**A table of computed band gaps for crystals of space group R32 that contain oxygen**

The table lists 8 crystals of space group R32 that contain oxygen with their band gaps. We calculated these values with MS2, using VASP 6.6.1. Structural relaxation preceded these calculations and used PBEsol. Unlike the other columns, the mean atomic mass comes from the formula.

```
crystal  mean atomic mass (u)  band gap (eV)
GaCu3O3                    44            0.0
CdPbO3                     74            0.0
GaAg3O3                    63            0.0
CdSnO3                     56            0.7
GaInO3                     47            1.8
AlInO3                     38            2.8
ScInO3                     42            3.2
ScGaO3                     33            4.2
```

Averaged over the 3 crystals that contain indium, the band gap is 2.6 eV. The other crystals give a mean of 1.0 eV. Crystals with a larger band gap tend to have a lower mean atomic mass. The trend is not strict. Compare CdSnO3 with GaCu3O3. The band gap is larger for CdSnO3 (0.7 eV against 0.0 eV). The mean atomic mass is higher for CdSnO3 (56 u against 44 u).